The table below lists the calculated band gap and effective electron mass of 11 crystals that contain indium, obtained with PBE in GPAW with local orbitals. Before these calculations, all structures were relaxed with a different method, PBEsol. The mean atomic mass is not a calculated result: it follows directly from the formula.

| crystal | structure | band gap (eV) | mean atomic mass (u) | electron mass (mₑ) |
|---|---|---|---|---|
| Al3Ga4InAs8 | R3m | 0.623 | 67.1 | 0.051 |
| ScAlIn2As4 | P3m1 | 0.601 | 75.2 | 0.083 |
| AlGaIn2S6 | R3 | 0.926 | 51.9 | 0.107 |
| In2IBr | C2/m | 0.916 | 109.1 | 0.188 |
| In4I2BrCl | Cm | 0.997 | 103.6 | 0.195 |
| In2ICl | C2/m | 1.089 | 98.0 | 0.203 |
| ScInN2 | P3m1 | 1.533 | 46.9 | 0.205 |
| In4SeS3 | Pm | 0.731 | 79.3 | 0.242 |
| ScAlGa4In2O12 | P1 | 2.377 | 38.6 | 0.274 |
| Al2In2AsP3 | Pm | 1.059 | 56.4 | 0.322 |
| Al3In2P5 | Imm2 | 1.303 | 46.5 | 0.337 |

Of all entries, Al3In2P5 shows the largest effective electron mass (0.337 mₑ), while Al3Ga4InAs8 shows the smallest (0.051 mₑ). If the rows are compared pairwise, the one with the larger effective electron mass usually also has the larger band gap. Against the tendency, In4SeS3 combines a larger effective electron mass than In4I2BrCl (0.242 mₑ against 0.195 mₑ) with a band gap that is smaller (0.731 eV against 0.997 eV).

Keep in mind that some of these crystals exist only on paper, and calculations like these do not tell us whether all of them can be made.